For 6 crystals of space group P4/mmm, we collect here the median optical transition energy, onset of strong absorption, extinction coefficient at 193 nm and refractive index at 589 nm as obtained from r2SCAN (shifted to the DD-r2SCANH gap) calculations carried out in VASP 6.6.1.

| crystal | median optical transition energy (eV) | onset of absorption above 10 per μm (eV) | extinction coefficient at 193 nm | refractive index at 589 nm |
|---|---|---|---|---|
| Ca2ZrTiO6 | 9.16 | 5.187 | 1.221 | 2.063 |
| Sr2ZrTiO6 | 9.62 | 5.039 | 1.013 | 2.077 |
| Ba2ZrTiO6 | 9.74 | 4.753 | 0.699 | 2.168 |
| HfSnPb2O6 | 7.83 | 4.806 | 1.570 | 2.319 |
| ZrSnPb2O6 | 7.58 | 4.738 | 1.480 | 2.346 |
| ZrTiPb2O6 | 7.21 | 4.249 | 1.872 | 2.538 |

Among these crystals, Ba2ZrTiO6 has the highest median optical transition energy, at 9.74 eV, while ZrTiPb2O6 has the lowest, at 7.21 eV. The median optical transition energy and the extinction coefficient at 193 nm broadly move in opposite directions: where the median optical transition energy is higher, the extinction coefficient at 193 nm is usually lower. Among the departures from this tendency is HfSnPb2O6. Its median optical transition energy of 7.83 eV exceeds the 7.58 eV of ZrSnPb2O6, whereas its extinction coefficient at 193 nm (1.570) is higher than the 1.480 found for ZrSnPb2O6.